Worked example with crystals of space group Im-3m: bulk modulus and volume per atom

In this example, GPAW 26.7.0 and PBEsol were used to calculate the bulk modulus and volume per atom for 13 crystals of space group Im-3m, and the results are collected in the table below.

| crystal | bulk modulus (GPa) | volume per atom (Å³) |
|---|---|---|
| Na5Li3 | 9.49 | 30.271 |
| NaLi7 | 12.61 | 22.329 |
| Te3Se | 63.97 | 28.583 |
| Y4Cd3Hg | 67.14 | 24.885 |
| Y4CdHg3 | 71.61 | 24.761 |
| TeSe3 | 75.94 | 23.822 |
| Y3ScCu4 | 81.52 | 19.244 |
| YSc3Cu4 | 91.45 | 17.457 |
| Sc4Ag3Rh | 106.64 | 18.445 |
| Sc4AgRh3 | 136.78 | 16.928 |
| Ta7Ag | 201.99 | 17.450 |
| Al4Co3Os | 207.84 | 11.998 |
| Al4CoOs3 | 235.34 | 13.043 |

- The largest volume per atom belongs to Na5Li3, at 30.271 Å³. At the other end sits Al4Co3Os, whose volume per atom of 11.998 Å³ is the smallest in the table.
- As a general pattern, the bulk modulus tends to be lower where the volume per atom is larger. Some crystals may not follow it.
- Not every pair follows it. Compare Y4Cd3Hg and NaLi7: the volume per atom of Y4Cd3Hg is 24.885 Å³, that of NaLi7 is 22.329 Å³, but for the bulk modulus we find 67.14 GPa for Y4Cd3Hg and 12.61 GPa for NaLi7, so the bulk modulus of Y4Cd3Hg is higher.
- Even with almost the same volume per atom, 17.457 Å³ for YSc3Cu4 and 17.450 Å³ for Ta7Ag, these two crystals differ clearly in bulk modulus, at 91.45 GPa and 201.99 GPa.